**Indium-doped crystals: distance to the site's neighbours, substitution energy and change in volume per atom**

For each of 8 indium-doped crystals, the table gives distance to the site's neighbours, substitution energy and change in volume per atom. Values are results of PET-MAD-S 1.6 calculations carried out with UPET 0.3.1.

| crystal | crystal structure | defect | mean distance to neighbours (Å) | substitution energy (eV) | change in volume (%) |
|---|---|---|---|---|---|
| SrAuSi3 | I4mm | In-doped, cell of 25 atoms | 2.69 | 1.7 | 2.594 |
| SiGe3 | P-4m2 | In-doped, cell of 32 atoms | 2.57 | 0.3 | 1.906 |
| ZnBeSi2As4 | I-4 | In-doped, cell of 32 atoms | 2.58 | 0.6 | 1.691 |
| Li2Sn5 | P4/mbm | In-doped, cell of 28 atoms | 3.25 | 1.2 | 2.520 |
| ZnCd3S4 | P-43m | In-doped, cell of 32 atoms | 2.50 | 0.5 | 0.215 |
| TaGe2 | P6_222 | In-doped, cell of 27 atoms | 2.86 | 0.8 | 1.803 |
| Pb5TeSeS3 | R3m | In-doped, cell of 40 atoms | 2.75 | 0.5 | -0.739 |
| Cr3Si | Pm-3n | In-doped, cell of 32 atoms | 2.61 | 3.5 | 2.498 |

At the upper end of the change in volume per atom range is In-doped SrAuSi3 with 2.594 %. At the lower end is In-doped Pb5TeSeS3 with -0.739 %. Crystals with a larger change in volume per atom tend to have a higher substitution energy as well, though not in every case. In-doped SiGe3 and In-doped ZnBeSi2As4 do not follow this tendency. In-doped SiGe3 has the larger change in volume per atom (1.906 % against 1.691 %), but its substitution energy (0.3 eV) is lower than that of In-doped ZnBeSi2As4 (0.6 eV).